Films with (101) faces: mean nearest-neighbour distance and maximum atomic spin moment

For 19 films with (101) faces, the mean nearest-neighbour distance and maximum atomic spin moment were calculated with PBEsol. The calculations were run in GPAW 26.7.0, and the results are collected in the table.

```
crystal        crystal structure    film  mean nearest-neighbour distance (Å)  max. spin moment of an atom (μB)
BaMn2Sb2(101)             I4/mmm   8.4 Å                                 2.67                             2.527
MnSn2(101)                I4/mcm   8.2 Å                                 2.65                             2.657
MnPt(101)                 P4/mmm   8.9 Å                                 2.62                             3.817
CsFe2As2(101)             I4/mmm   7.2 Å                                 2.55                             2.149
LaMn2Ge2(101)             I4/mmm   3.8 Å                                 2.53                             2.986
RbFe2As2(101)             I4/mmm   7.2 Å                                 2.53                             2.128
KFe2As2(101)              I4/mmm   3.6 Å                                 2.51                             2.070
BaFe2As2(101)             I4/mmm   7.5 Å                                 2.51                             1.862
LaMn2Si2(101)             I4/mmm  11.1 Å                                 2.47                             2.632
BaCo2As2(101)             I4/mmm   7.4 Å                                 2.46                             0.000
Ce2BiO2(101)              I4/mmm   7.6 Å                                 2.43                             0.561
FeGe2(101)                I4/mcm   5.6 Å                                 2.42                             1.505
LaCo2As2(101)             I4/mmm  11.2 Å                                 2.41                             0.759
SrCo2As2(101)             I4/mmm   3.7 Å                                 2.41                             0.827
CaCo2As2(101)             I4/mmm   3.7 Å                                 2.35                             0.001
SrCo2P2(101)              I4/mmm   3.5 Å                                 2.32                             0.630
LaCo2P2(101)              I4/mmm   7.1 Å                                 2.31                             0.000
Fe2B(101)                 I4/mcm   8.0 Å                                 2.07                             2.411
Co2B(101)                 I4/mcm   6.4 Å                                 2.04                             1.266
```

The mean nearest-neighbour distance of LaMn2Si2(101), 2.47 Å, is close to that of BaCo2As2(101), 2.46 Å. The maximum atomic spin moment, however, is 2.632 μB for LaMn2Si2(101) and 0.000 μB for BaCo2As2(101). In general, the maximum atomic spin moment is larger where the mean nearest-neighbour distance is larger. An exception is found for BaCo2As2(101) and Fe2B(101): the mean nearest-neighbour distance of BaCo2As2(101) is larger (2.46 Å against 2.07 Å), yet its maximum atomic spin moment is smaller (0.000 μB against 2.411 μB). Among the listed crystals, 7 contain cobalt. Their mean maximum atomic spin moment is 0.498 μB, against 2.275 μB for the others.